**Calculated distance to the site's neighbours and substitution energy of bismuth-doped crystals**

Listed below are the distance to the site's neighbours and substitution energy of 7 bismuth-doped crystals, as calculated with PBEsol using the unnamed code.

| crystal | crystal structure | defect | mean distance to neighbours (Å) | substitution energy (eV) |
|---|---|---|---|---|
| Nb2WCN2 | Amm2 | Bi-doped, cell of 30 atoms | 2.4320 | 6.6 |
| ZnS | P6_3mc | Bi-doped, cell of 32 atoms | 2.5845 | 3.7 |
| CoNi2S4 | spinel | Bi-doped, cell of 28 atoms | 2.5573 | 2.8 |
| HgZnTe2 | I-42d | Bi-doped, cell of 32 atoms | 2.7402 | 1.4 |
| InCuSe2 | I-42d | Bi-doped, cell of 32 atoms | 2.8137 | 1.3 |
| V | bcc | Bi-doped, cell of 32 atoms | 2.7332 | 0.6 |
| SrCuO2 | P4/mmm | Bi-doped, cell of 32 atoms | 2.1753 | 0.1 |

When the crystals are compared by substitution energy, no consistent trend in the distance to the site's neighbours is observed. Of the crystals listed, Bi-doped InCuSe2 has the largest distance to the site's neighbours (2.8137 Å) and Bi-doped SrCuO2 the smallest distance to the site's neighbours (2.1753 Å).